Calculations with PET-OMAD-S in UPET gave the formation energy and volume per atom of 8 crystals of space group P3m1, which are listed in the table. No calculation was needed for the mean atomic mass, which followed from the formula.

| crystal | formation energy (eV/atom) | mean atomic mass (u) | volume per atom (Å³) |
|---|---|---|---|
| Ti3Nb3C4 | -0.61 | 47.04 | 12.602 |
| In2AsN | 0.12 | 79.64 | 21.369 |
| Si5Sn3 | 0.17 | 62.07 | 24.788 |
| Si4Ge2SnC3 | 0.34 | 41.23 | 15.232 |
| Si3SnC4 | 0.11 | 31.38 | 11.680 |
| HfTaNbN3 | -1.40 | 82.39 | 10.739 |
| Cu2AgAu | 0.07 | 107.98 | 14.358 |
| Nb3VC2 | -0.50 | 58.95 | 13.036 |

A higher formation energy tended to go with a larger volume per atom. An exception appeared between Si3SnC4 and Nb3VC2. The formation energy was 0.11 eV/atom for Si3SnC4 and -0.50 eV/atom for Nb3VC2, but the volume per atom was 11.680 Å³ and 13.036 Å³, so the volume per atom of Si3SnC4 was smaller.